**Point defects in crystals that contain selenium and their calculated maximum gap near the Fermi level and distance to the site's neighbours**

Table 1 gives calculated values of maximum gap near the Fermi level and distance to the site's neighbours for 6 point defects in crystals that contain selenium. The calculations used r2SCAN and were run in the unnamed code.

| crystal | crystal structure | defect | max. gap near the Fermi level (eV) | mean distance to neighbours (Å) |
|---|---|---|---|---|
| IrSnSe | P2_1/c | Sb-doped, cell of 36 atoms | 0.418 | 2.66 |
| HfSn3SeS7 | R3m | Sb-doped, cell of 48 atoms | 0.482 | 2.63 |
| InAgSe2 | I-42d | Si-doped, cell of 40 atoms | 0.415 | 2.32 |
| GaCdSbSe | R3m | Te-doped, cell of 52 atoms | 0.530 | 2.79 |
| Ag2HgSiTe2Se2 | C2 | Zn-doped, cell of 32 atoms | 0.468 | 2.64 |
| GaInSe2 | – | Hg-doped, sheet, cell of 32 atoms | 1.866 | 2.78 |

Te-doped GaCdSbSe shows the largest distance to the site's neighbours in the table, with 2.79 Å. Si-doped InAgSe2 lies at the other end, with 2.32 Å. The data show a tendency for the distance to the site's neighbours and the maximum gap near the Fermi level to move together. A crystal with a larger distance to the site's neighbours mostly has a larger maximum gap near the Fermi level. A counterexample is found in Sb-doped IrSnSe and Sb-doped HfSn3SeS7. With 2.66 Å against 2.63 Å, Sb-doped IrSnSe has the larger distance to the site's neighbours. With 0.418 eV against 0.482 eV, its maximum gap near the Fermi level is still smaller than that of Sb-doped HfSn3SeS7. A similar distance to the site's neighbours does not imply a similar maximum gap near the Fermi level. Te-doped GaCdSbSe and Hg-doped GaInSe2 have distances to the site's neighbours of 2.79 Å and 2.78 Å but maximum gaps near the Fermi level of 0.530 eV and 1.866 eV.